On the volume per atom and basal-plane lattice thermal conductivity at 300 K of crystals of two elements

The table below lists the volume per atom and basal-plane lattice thermal conductivity at 300 K of 7 crystals of two elements. All values were calculated with PBEsol using the unnamed code.

| crystal | volume per atom (Å³) | basal-plane lattice thermal conductivity at 300 K (W/(m K)) |
|---|---|---|
| La2O3 (R-3c) | 17.14 | 5.86 |
| Si3Ge5 (R3m) | 21.68 | 39.26 |
| GaSb (wurtzite) | 28.50 | 24.60 |
| MgO (P4_2/mnm) | 12.43 | 62.40 |
| Si5Ge (P3m1) | 20.44 | 66.15 |
| Ga3Os (P4_2/mnm) | 17.66 | 6.77 |
| Ge11Pb3 (R3m) | 26.49 | 6.75 |

For these crystals, knowledge of the volume per atom gives no clear indication of the basal-plane lattice thermal conductivity at 300 K. At one end of the range lies Si5Ge, with a basal-plane lattice thermal conductivity at 300 K of 66.15 W/(m K), and at the other end lies La2O3, with a basal-plane lattice thermal conductivity at 300 K of 5.86 W/(m K).